# Table of density of states near the Fermi level and work function, films with (111) faces that contain platinum

Calculations with PBEsol in Quantum ESPRESSO gave the density of states near the Fermi level and work function shown here. The set covers 7 films with (111) faces that contain platinum.

```
crystal         crystal structure                     film  DOS within 0.2 eV of the Fermi level (states/eV per atom)  work function (eV)
Cu3Pt(111)             Cu3Au type                    8.5 Å                                                      0.379                 5.1
Pt(111)                         –  14 Å, Pt at the surface                                                      1.862                 5.9
PtRu3(111)             Cu3Au type                    4.4 Å                                                      1.497                 5.3
CdPt3(111)             Cu3Au type                   11.5 Å                                                      0.993                 5.1
LaMgPt2(111)                    –   9 Å, Pt at the surface                                                      0.651                 4.0
Mn2Ni3Pt3(111)                  –   8 Å, Pt at the surface                                                      2.169                 5.5
VPt3(111)              Cu3Au type                    6.7 Å                                                      1.230                 5.3
```

The density of states near the Fermi level spans from 0.379 states/eV per atom for Cu3Pt(111) to 2.169 states/eV per atom for Mn2Ni3Pt3(111). A higher density of states near the Fermi level usually goes with a larger work function in this table. LaMgPt2(111) goes against this. Its density of states near the Fermi level is higher than that of Cu3Pt(111) (0.651 states/eV per atom against 0.379 states/eV per atom). Yet its work function is smaller (4.0 eV against 5.1 eV).